## Point defects in crystals that contain zirconium compared by gap between filled and empty levels and maximum atomic spin moment

The table below lists the gap between filled and empty levels and maximum atomic spin moment of 8 point defects in crystals that contain zirconium. I calculated all values with LDA in CP2K 2026.2. I used crystal structures that had already been relaxed with PBEsol.

```
crystal    crystal structure                                      defect  gap between filled and empty levels (eV)  max. spin moment of an atom (μB)
ZrTiPb2O6               P4mm                   V-doped, cell of 40 atoms                                     0.334                              0.95
ZrMnO3                   R-3            H interstitial, cell of 41 atoms                                     0.478                              4.69
Zr3Si3N8                  R3  N vacancy (next to 3 Si), cell of 27 atoms                                     0.000                              0.18
ZrZnO3                   R3c                Zr vacancy, cell of 39 atoms                                     0.000                              0.00
ZrSiO4                 F-43m                  Al-doped, cell of 24 atoms                                     0.000                              0.15
Zr3GeO8                I-42m                   V-doped, cell of 24 atoms                                     0.426                              1.15
Mg4ZrTiO8               C2/m  Mg vacancy (6-fold site), cell of 27 atoms                                     0.298                              0.56
ZrO2                P4_2/nmc                  Zn-doped, cell of 24 atoms                                     0.000                              0.25
```

I see a general tendency for the gap between filled and empty levels to be larger when the maximum atomic spin moment is larger. It is a tendency, not a law.